Here we have 17 germanium-doped crystals. For each one the table gives the distance to the site's neighbours and change in volume per atom. These are calculated values, from PET-OMat-S runs in UPET.

```json
[
  {"crystal": "TlS", "crystal structure": "I4/mcm", "defect": "Ge-doped, cell of 32 atoms", "mean distance to neighbours (Å)": 2.2634, "change in volume (%)": 0.345},
  {"crystal": "TiPdSi2", "crystal structure": "Pmn2_1", "defect": "Ge-doped, cell of 32 atoms", "mean distance to neighbours (Å)": 2.7278, "change in volume (%)": 0.728},
  {"crystal": "HfSi2", "crystal structure": "Cmcm", "defect": "Ge-doped, cell of 30 atoms", "mean distance to neighbours (Å)": 2.7307, "change in volume (%)": 0.414},
  {"crystal": "GaIn2P3", "crystal structure": "I-4m2", "defect": "Ge-doped, −1% biaxial strain in the (001) plane, cell of 30 atoms", "mean distance to neighbours (Å)": 2.3865, "change in volume (%)": 0.164},
  {"crystal": "HfNiSi", "crystal structure": "I-4m2", "defect": "Ge-doped, −0.75% biaxial strain in the (001) plane, cell of 24 atoms", "mean distance to neighbours (Å)": 2.5214, "change in volume (%)": 0.261},
  {"crystal": "Nb3Al", "crystal structure": "Pm-3n", "defect": "Ge-doped, cell of 32 atoms", "mean distance to neighbours (Å)": 2.9073, "change in volume (%)": -0.277},
  {"crystal": "GaCu2Bi", "crystal structure": "P-6m2", "defect": "Ge-doped, cell of 32 atoms", "mean distance to neighbours (Å)": 2.5036, "change in volume (%)": -2.230},
  {"crystal": "CaTaAlO5", "crystal structure": "C2/c", "defect": "Ge-doped, cell of 32 atoms", "mean distance to neighbours (Å)": 1.7819, "change in volume (%)": 0.470},
  {"crystal": "Al4C3", "crystal structure": "R-3m", "defect": "Ge-doped, cell of 28 atoms", "mean distance to neighbours (Å)": 2.0113, "change in volume (%)": 0.073},
  {"crystal": "Pd", "crystal structure": "fcc", "defect": "Ge-doped, cell of 27 atoms", "mean distance to neighbours (Å)": 2.7624, "change in volume (%)": -0.287},
  {"crystal": "Cr3Si", "crystal structure": "Pm-3n", "defect": "Ge-doped, cell of 32 atoms", "mean distance to neighbours (Å)": 2.5529, "change in volume (%)": 0.575},
  {"crystal": "AlGa2InP4", "crystal structure": "P-42m", "defect": "Ge-doped, cell of 32 atoms", "mean distance to neighbours (Å)": 2.3906, "change in volume (%)": 0.054},
  {"crystal": "LaMg4Si3", "crystal structure": "P4/mmm", "defect": "Ge-doped, cell of 32 atoms", "mean distance to neighbours (Å)": 2.7499, "change in volume (%)": 0.283},
  {"crystal": "MgGa2SiN4", "crystal structure": "I-42m", "defect": "Ge-doped, cell of 40 atoms", "mean distance to neighbours (Å)": 1.9115, "change in volume (%)": -0.305},
  {"crystal": "AlAgSiO4", "crystal structure": "I-4", "defect": "Ge-doped, cell of 35 atoms", "mean distance to neighbours (Å)": 1.7812, "change in volume (%)": 1.252},
  {"crystal": "AlPt3", "crystal structure": "I4/mcm", "defect": "Ge-doped, cell of 32 atoms", "mean distance to neighbours (Å)": 2.7953, "change in volume (%)": 0.409},
  {"crystal": "AuSb2", "crystal structure": "Pa-3", "defect": "Ge-doped, cell of 24 atoms", "mean distance to neighbours (Å)": 2.6988, "change in volume (%)": -1.336}
]
```

Now compare distance to the site's neighbours and change in volume per atom. In this table there is no clear relation between them. In this set, Ge-doped AlAgSiO4 has the largest change in volume per atom: 1.252 %. Ge-doped GaCu2Bi lies at the other end, with −2.230 %.